### Point defects in crystals that contain niobium: calculated outward shift of the neighbours, maximum gap near the Fermi level, maximum shift of a host atom and maximum atomic spin moment

Calculations with PBE in VASP 6.6.1 give the outward shift of the neighbours, maximum gap near the Fermi level, maximum shift of a host atom and maximum atomic spin moment listed below for 6 point defects in crystals that contain niobium.

```
crystal     crystal structure                                               defect  mean outward shift of neighbours (Å)  max. gap near the Fermi level (eV)  max. shift of a host atom (Å)  max. spin moment of an atom (μB)
Li16Nb2N8O                R-3  Li vacancy (next to 6 Li and 4 N), cell of 26 atoms                                -0.082                                 3.4                          0.222                               0.1
Li2TaNbO6                  R3    Ta-on-Li antisite (site 1 of 2), cell of 40 atoms                                -0.128                                 2.8                          0.332                               0.3
TaNbB2O8                I-4m2     Ta-on-B antisite (site 2 of 2), cell of 48 atoms                                 0.318                                 2.8                          0.329                               0.5
Na2TaNbO6                 R-3                  Na-on-Nb antisite, cell of 40 atoms                                 0.160                                 2.0                          0.376                               0.4
LaNbSi2O8               I-4m2    Nb-on-Si antisite (site 1 of 2), cell of 36 atoms                                 0.168                                 1.9                          0.170                               0.3
TaNbV2O10                  Pm            V vacancy (4-fold site), cell of 27 atoms                                 0.292                                 1.4                          1.034                               0.5
```

- The maximum atomic spin moment broadly follows the outward shift of the neighbours: where the outward shift of the neighbours is larger, the maximum atomic spin moment is mostly larger too.
- An exception is found in the Li vacancy in Li16Nb2N8O and the Ta-on-Li antisite in Li2TaNbO6: although the outward shift of the neighbours of the Li vacancy in Li16Nb2N8O is larger (-0.082 Å against -0.128 Å), its maximum atomic spin moment is smaller than that of the Ta-on-Li antisite in Li2TaNbO6 (0.1 μB against 0.3 μB).
- The largest outward shift of the neighbours in the table belongs to the Ta-on-B antisite in TaNbB2O8, at 0.318 Å, and the smallest to the Ta-on-Li antisite in Li2TaNbO6, at -0.128 Å.